# Maximum zone-centre phonon frequency without LO shift, formation energy and volume per atom of crystals of space group P-6m2 that contain sulfur

The data set covers 14 crystals of space group P-6m2 that contain sulfur. For each of them it gives the maximum zone-centre phonon frequency without LO shift, formation energy and volume per atom, calculated with PET-MAD-S 1.6 using UPET.

| crystal | max. phonon at Γ, no LO shift (cm⁻¹) | formation energy (eV/atom) | volume per atom (Å³) |
|---|---|---|---|
| Ba3SeS2 | 241.9 | −2.40 | 34.117 |
| Pb6SeS5 | 240.0 | −0.57 | 33.054 |
| InBiS2 | 287.4 | −0.16 | 28.820 |
| InSbS2 | 286.6 | −0.05 | 26.063 |
| Ba2Na2CS | 286.4 | −0.29 | 25.181 |
| Ba2Au2CS | 174.1 | −0.31 | 23.807 |
| InAsS2 | 334.0 | 0.04 | 22.421 |
| Ba2Li2CS | 420.3 | −0.53 | 21.834 |
| InPS2 | 407.8 | 0.16 | 20.360 |
| La2TiS2N2 | 486.7 | −1.51 | 19.083 |
| Al4P2S3 | 424.8 | −0.60 | 18.807 |
| V2SiAs2S2 | 640.6 | −0.17 | 17.755 |
| Nb2SeS | 315.6 | −0.89 | 16.593 |
| ScZn2S3F | 419.9 | −1.66 | 15.620 |

On the whole, volume per atom and maximum zone-centre phonon frequency without LO shift move in opposite directions: where the volume per atom is larger, the maximum zone-centre phonon frequency without LO shift tends to be lower. One exception is Ba2Li2CS: its volume per atom is larger than that of Nb2SeS (21.834 Å³ against 16.593 Å³), yet its maximum zone-centre phonon frequency without LO shift is higher, at 420.3 cm⁻¹ against 315.6 cm⁻¹. Along InPS2 20.360 Å³, InAsS2 22.421 Å³, InSbS2 26.063 Å³, InBiS2 28.820 Å³, where one element moves down its group of the periodic table, the volume per atom goes up at every step.